### Crystals that contain tin: calculated density, density of states near the Fermi level and volume per atom

The following table summarises density, density of states near the Fermi level and volume per atom for 11 crystals that contain tin. The values were computed in VASP at the SOGGA level.

```
crystal	structure	density (g/cm³)	DOS within 0.2 eV of the Fermi level (states/eV per atom)	volume per atom (Å³)
Nb6AlSnC2	Fm-3m	7.71	1.438	15.65
NiCu2Sn	Amm2	9.62	0.430	13.14
Cu2AuSn	Amm2	11.95	0.258	15.38
Zr6AlSnC2	Fm-3m	6.57	0.541	18.12
ZrSn2	Cmcm	8.23	0.355	22.11
ScHfSn	P4/nmm	8.43	0.690	22.47
PtSn	NiAs type	13.16	0.355	19.80
PdSn	NiAs type	9.58	0.441	19.51
Cu2AgSn	Amm2	9.67	0.259	15.18
Ti6AlSnC2	Fm-3m	5.27	0.685	14.41
CoSn	NiAs type	9.06	0.975	16.27
```

At the ends of the range of the density of states near the Fermi level stand Nb6AlSnC2 (1.438 states/eV per atom) and Cu2AuSn (0.258 states/eV per atom). The density and the density of states near the Fermi level tend to move in opposite directions, a higher density usually being accompanied by a lower density of states near the Fermi level. An exception is seen for CoSn and Zr6AlSnC2: CoSn has the higher density of the two (9.06 g/cm³ against 6.57 g/cm³), yet its density of states near the Fermi level is higher (0.975 states/eV per atom against 0.541 states/eV per atom). Averaged over the 3 crystals that contain carbon, the density of states near the Fermi level is 0.888 states/eV per atom. For the remaining crystals the average is 0.470 states/eV per atom.